Crystals that contain copper: mean nearest-neighbour distance, elastic constant C44 and bulk modulus

For 13 crystals that contain copper, the mean nearest-neighbour distance, elastic constant C44 and bulk modulus were calculated with PET-OMat-S using UPET, and the results are given below. The column for the mean atomic mass is derived from the chemical formula of each crystal.

| crystal | structure | mean nearest-neighbour distance (Å) | mean atomic mass (u) | C44 (GPa) | bulk modulus (GPa) |
|---|---|---|---|---|---|
| Cu6Pt | R-3m | 2.5507 | 82 | 47.0 | 154.22 |
| CuAgAuSn | P3m1 | 2.6361 | 122 | 25.0 | 80.02 |
| GaCu7 | Fm-3m | 2.5826 | 64 | 69.7 | 133.57 |
| Al3NiCuRu | P3m1 | 2.5321 | 51 | 25.1 | 155.00 |
| MgCu4O5 | I-4m2 | 1.9623 | 36 | 38.4 | 129.89 |
| InCuSe2 | R3m | 2.5047 | 84 | 14.3 | 49.58 |
| TiNb3Al2Cu6 | P-3m1 | 2.6296 | 63 | 33.5 | 148.20 |
| NaVCuN2 | P-4m2 | 2.1039 | 33 | 10.1 | 77.79 |
| In3NiCu | P3m1 | 2.6614 | 93 | 34.3 | 75.21 |
| Al4Ni3Cu2Ru | P3m1 | 2.4150 | 51 | 41.0 | 137.28 |
| NiCuRu2 | R3m | 2.5587 | 81 | 85.6 | 211.31 |
| Ni2CuMo | P-6m2 | 2.5448 | 69 | 69.7 | 181.00 |
| AlGaCo2Cu2Ru2 | P4mm | 2.5091 | 68 | 123.1 | 172.84 |

Crystals with a higher bulk modulus tend to have a higher elastic constant C44 as well. One deviation is found for Al3NiCuRu and GaCu7. The bulk modulus is 155.00 GPa for Al3NiCuRu and 133.57 GPa for GaCu7, while the elastic constant C44 is 25.1 GPa and 69.7 GPa, so the elastic constant C44 of Al3NiCuRu is lower despite its higher bulk modulus. When the table is divided into the 4 crystals that contain ruthenium and the rest, mean values of the bulk modulus of 169.11 GPa and 114.39 GPa are found.